The 11 sheets that contain oxygen in the table are listed with their band gap, electron affinity, mean nearest-neighbour distance and ionisation energy. These were obtained from calculations with r2SCAN in VASP.

```
crystal                   form  band gap (eV)  electron affinity (eV)  mean nearest-neighbour distance (Å)  ionisation energy (eV)
SrO               single layer            2.4                   0.953                               2.4712                    3.40
Tl2O      parallel, Tl over Tl            0.9                   3.911                               2.5397                    4.83
MgO               single layer            3.5                   1.654                               1.9794                    5.19
Bi2S2O            single layer            2.3                   3.218                               2.3799                    5.51
Ge3Sb2O9          single layer            4.7                   1.994                               1.7746                    6.68
SbPO4             single layer            5.0                   1.964                               1.6082                    6.99
SbAsO4            single layer            4.3                   2.720                               1.7451                    7.00
ZrO2              single layer            5.0                   3.222                               2.1155                    8.18
PbO2              single layer            1.7                   6.890                               2.2133                    8.56
GeSnO4            single layer            3.6                   5.213                               1.9549                    8.77
CdMoSO6           single layer            3.3                   5.813                               1.7426                    9.14
```

- In most cases, a crystal whose band gap is larger has a smaller mean nearest-neighbour distance.
- An exception: ZrO2, with a larger band gap than CdMoSO6 (5.0 eV against 3.3 eV), has a mean nearest-neighbour distance of 2.1155 Å, which is larger than the 1.7426 Å of CdMoSO6.
- For the 3 crystals that contain antimony, the band gap averages 4.7 eV, compared with 2.8 eV for all others.